Using PBE in VASP 6.6.1, we computed the mean nearest-neighbour distance and maximum zone-centre phonon frequency without LO shift of 12 crystals that contain tin. The table summarizes what came out.

```
crystal,mean nearest-neighbour distance (Å),"max. phonon at Γ, no LO shift (cm⁻¹)"
ZrSnPb2O6 (Pmm2),2.148,721.0
Sn3N4 (P6_3/m),2.051,736.8
Zn3Sn2PbP6 (P-4m2),2.444,339.0
ZrGe2Sn (P-4m2),2.686,223.8
Si4SnC5 (R3m),1.912,902.4
SnSiO4 (P6_3),1.681,1105.2
TiSnO4 (I4_1md),1.984,730.0
SnO2 (P4_2/mnm),2.092,706.6
Hf3SnO8 (P-43m),2.073,695.0
CdAg2Sn (P3m1),2.952,142.4
CsRbSnCl6 (F-43m),2.758,282.3
NiAg2Sn (Heusler),2.824,149.1
```

The mean nearest-neighbour distance spans a range from 1.681 Å for SnSiO4 up to 2.952 Å for CdAg2Sn. Sorting by mean nearest-neighbour distance and by maximum zone-centre phonon frequency without LO shift gives broadly opposite orders, since crystals with a larger mean nearest-neighbour distance tend to have a lower maximum zone-centre phonon frequency without LO shift. A counterexample: ZrSnPb2O6 (mean nearest-neighbour distance 2.148 Å, maximum zone-centre phonon frequency without LO shift 721.0 cm⁻¹) and Hf3SnO8 (mean nearest-neighbour distance 2.073 Å, maximum zone-centre phonon frequency without LO shift 695.0 cm⁻¹). The mean nearest-neighbour distance of ZrSnPb2O6 is larger, yet its maximum zone-centre phonon frequency without LO shift is higher.